We report the calculated maximum shift of a host atom and defect formation energy of 12 point defects in crystals that contain tellurium. All values come from PBE+D3(BJ) runs in Quantum ESPRESSO.

```
crystal      crystal structure                                                                        defect  max. shift of a host atom (Å)  defect formation energy (eV)
As2TeC2                  P-3m1                                                   C vacancy, cell of 34 atoms                           1.25                        -1.370
AlCuSb2Te5                P3m1                                           Al-on-Cu antisite, cell of 36 atoms                           0.26                        -0.529
BiSb3Te6                   R3m                             Bi-on-Sb antisite (site 1 of 3), cell of 30 atoms                           0.07                        -0.252
PbBi4Te7                 P-3m1                             Pb-on-Bi antisite (site 1 of 2), cell of 36 atoms                           0.05                         0.272
Bi3SbTe6                   R3m                             Bi-on-Te antisite (site 4 of 6), cell of 30 atoms                           0.07                         0.746
Te                      P3_121                                                  Te vacancy, cell of 26 atoms                           0.22                         1.052
Ga3InTeSe3                P3m1   Ga interstitial, −2.4% biaxial strain in the (0001) plane, cell of 33 atoms                           0.29                         1.311
GaIn3Te2Se2               P3m1                                    Te vacancy (site 1 of 2), cell of 31 atoms                           0.38                         1.625
Bi5SbTe5Se                P3m1                                    Bi vacancy (site 1 of 5), cell of 35 atoms                           0.21                         1.726
Bi2SbTe3                  P3m1                                    Bi vacancy (site 2 of 4), cell of 35 atoms                           0.22                         2.069
Bi2Te3                    R-3m  Bi interstitial, −2.25% biaxial strain in the (0001) plane, cell of 36 atoms                           0.30                         2.958
BiTe                     P-3m1                                              C interstitial, cell of 37 atoms                           0.68                         4.803
```

No consistent trend connects the maximum shift of a host atom with the defect formation energy here. Among these crystals, the maximum shift of a host atom of the C vacancy in As2TeC2 is largest, at 1.25 Å. That of the Pb-on-Bi antisite in PbBi4Te7 is smallest, at 0.05 Å. Each defect is neutral. The reference for exchanged atoms is the corresponding pure element.